## Calculated densities of states near the Fermi level of crystals that contain niobium

The densities of states near the Fermi level listed here for 14 crystals that contain niobium are calculated values (LDA, Elk 10.4.9). Geometries come from an earlier relaxation with PBEsol. The mean atomic mass follows directly from each formula and is not an output of the calculations.

| crystal | mean atomic mass (u) | DOS within 0.2 eV of the Fermi level (states/eV per atom) |
|---|---|---|
| TiNbMo2 (P2/m) | 83 | 1.14 |
| Nb6AlP (Pm-3) | 77 | 1.09 |
| NbReSi (P-62m) | 102 | 0.70 |
| Nb2CN (P3m1) | 53 | 0.69 |
| TiNbN2 (P-6m2) | 42 | 0.61 |
| Nb2V2SiGe (P4mm) | 65 | 0.52 |
| NbWMo2 (P2/m) | 117 | 0.47 |
| ZrNbN2 (P4/mmm) | 53 | 0.43 |
| NbW4 (R-3m) | 166 | 0.40 |
| NbC (rock salt) | 52 | 0.36 |
| TaNbC (P3m1) | 95 | 0.32 |
| Ta2NbC3 (P-3m1) | 82 | 0.32 |
| NbVN2 (P-6m2) | 43 | 0.32 |
| Nb4WCN4 (P3m1) | 62 | 0.22 |

No crystal in the table exceeds TiNbMo2 in density of states near the Fermi level (1.14 states/eV per atom), and none falls below Nb4WCN4 (0.22 states/eV per atom). No pattern connecting density of states near the Fermi level and mean atomic mass emerges from this table. Crystals that contain carbon (5 in the table) average 0.38 states/eV per atom in density of states near the Fermi level, while the others average 0.63 states/eV per atom.